On the effective electron mass, band gap, mean nearest-neighbour distance and effective hole mass of crystals that contain lithium

The following table holds the effective electron mass, band gap, mean nearest-neighbour distance and effective hole mass of 16 crystals that contain lithium. Each value was obtained from an optB88-vdW calculation in SIESTA.

| crystal | structure | electron mass (mₑ) | band gap (eV) | mean nearest-neighbour distance (Å) | hole mass (mₑ) |
|---|---|---|---|---|---|
| LiInH2F2 | R3m | 0.6 | 2.05 | 1.931 | 0.896 |
| NaLiSi4N6 | Cm | 0.4 | 4.58 | 1.813 | 2.610 |
| LiBr | wurtzite | 0.4 | 5.02 | 2.558 | 1.148 |
| LiScO2 | P6_3/mmc | 0.6 | 3.83 | 1.867 | 1.148 |
| Li3PS4 | I-42m | 1.0 | 2.62 | 2.226 | 1.288 |
| NaLiAl2Se4 | C222_1 | 0.3 | 2.54 | 2.485 | 0.881 |
| LiBiO3 | R-3 | 0.3 | 0.70 | 2.134 | 3.275 |
| NaLiAl2S4 | C222_1 | 0.4 | 3.43 | 2.354 | 1.074 |
| LiTaNbAgO6 | C2 | 1.1 | 2.25 | 2.014 | 2.321 |
| Li3AgCl4 | Pm-3m | 0.3 | 1.85 | 2.673 | 0.603 |
| LiLu4AlS8 | F-43m | 0.4 | 1.08 | 2.459 | 0.554 |
| Li2ZnSnSe4 | I-4 | 0.2 | 1.31 | 2.514 | 0.427 |
| LiScO2 | P4_12_12 | 0.6 | 4.30 | 1.981 | 4.913 |
| LiScS2 | R-3m | 0.6 | 1.49 | 2.605 | 0.517 |
| NaLiAl2O4 | C222_1 | 0.4 | 4.10 | 1.869 | 2.696 |
| Li2MoGeO6 | R-3 | 1.0 | 2.03 | 1.935 | 2.075 |

The mean nearest-neighbour distance is largest for Li3AgCl4 (2.673 Å). It is smallest for NaLiSi4N6 (1.813 Å). As a rule, a larger effective hole mass goes with a smaller mean nearest-neighbour distance, though the rule need not hold for every pair. The tendency does not hold for LiBiO3 and LiScO2 (P6_3/mmc). Although the effective hole mass is larger for LiBiO3, at 3.275 mₑ compared with 1.148 mₑ, its mean nearest-neighbour distance of 2.134 Å is larger than the 1.867 Å of LiScO2 (P6_3/mmc). With an effective hole mass of 0.896 mₑ, LiInH2F2 is close to NaLiAl2Se4 at 0.881 mₑ. Its mean nearest-neighbour distance of 1.931 Å, however, lies well apart from the 2.485 Å of NaLiAl2Se4.